## Calculated values of densities of states near the Fermi level for crystals of three elements

The table reports densities of states near the Fermi level for 8 crystals of three elements. These values were not measured but calculated, with SCAN in GPAW. The calculations were carried out on structures that had already been relaxed with r2SCAN. The mean atomic mass is not a result of the calculations but follows directly from the chemical formula.

| crystal | structure | mean atomic mass (u) | DOS within 0.2 eV of the Fermi level (states/eV per atom) |
|---|---|---|---|
| YRh3B | Pm-3m | 81.7 | 0.7 |
| ZrTiN2 | P-6m2 | 41.8 | 0.3 |
| SrRuO3 | I4/mcm | 47.3 | 0.2 |
| Mo2BC | R-3m | 53.7 | 0.4 |
| Y3PbC | Pm-3m | 97.2 | 0.5 |
| LiIn2Ge | Heusler | 77.3 | 0.5 |
| HfTi5Ge4 | P4/m | 70.8 | 0.8 |
| CaBe2Ge2 | P4/nmm | 40.7 | 0.1 |

Values of the density of states near the Fermi level range from 0.1 states/eV per atom for CaBe2Ge2 to 0.8 states/eV per atom for HfTi5Ge4. In most cases, the density of states near the Fermi level is higher where the mean atomic mass is higher. One deviation is seen for Y3PbC compared with HfTi5Ge4: the mean atomic mass is higher for Y3PbC (97.2 u) than for HfTi5Ge4 (70.8 u), whereas the density of states near the Fermi level of Y3PbC (0.5 states/eV per atom) is lower than that of HfTi5Ge4 (0.8 states/eV per atom).